Using VASP with PBE+D3, ionisation energy, electron affinity and minimum direct gap were calculated for 7 films that contain carbon. The table gives the results. All calculations start from structures relaxed with PBEsol.

```json
[
  {"crystal": "Si2PbC3(11-20)", "crystal structure": "P3m1", "film": "9.9 Å", "ionisation energy (eV)": 4.22, "electron affinity (eV)": 3.76, "minimum direct gap (eV)": 0.527},
  {"crystal": "SnGeSiC(11-20)", "crystal structure": "R3m", "film": "7.5 Å", "ionisation energy (eV)": 4.48, "electron affinity (eV)": 4.33, "minimum direct gap (eV)": 0.260},
  {"crystal": "SnC(110)", "crystal structure": "zinc blende", "film": "5.3 Å, H-capped", "ionisation energy (eV)": 4.69, "electron affinity (eV)": 2.34, "minimum direct gap (eV)": 2.536},
  {"crystal": "ZnSnTeC(11-20)", "crystal structure": "R3m", "film": "7.6 Å", "ionisation energy (eV)": 4.78, "electron affinity (eV)": 4.31, "minimum direct gap (eV)": 0.671},
  {"crystal": "Si2GeC(100)", "crystal structure": "Pmn2_1", "film": "9.9 Å", "ionisation energy (eV)": 4.85, "electron affinity (eV)": 4.48, "minimum direct gap (eV)": 0.553},
  {"crystal": "SiC(10-10)", "crystal structure": "P6_3mc", "film": "5.3 Å, H-capped", "ionisation energy (eV)": 5.11, "electron affinity (eV)": 1.95, "minimum direct gap (eV)": 3.160},
  {"crystal": "KCaCO3F(11-20)", "crystal structure": "P-6m2", "film": "12.7 Å", "ionisation energy (eV)": 5.78, "electron affinity (eV)": 1.72, "minimum direct gap (eV)": 4.057}
]
```

A larger minimum direct gap tends to come with a higher ionisation energy in this set. Not every pair fits. SnC(110) has 2.536 eV for the minimum direct gap and Si2GeC(100) has 0.553 eV, but the ionisation energy of SnC(110) (4.69 eV) is lower than that of Si2GeC(100) (4.85 eV). Of all entries, KCaCO3F(11-20) has the highest ionisation energy (5.78 eV) and Si2PbC3(11-20) the lowest (4.22 eV).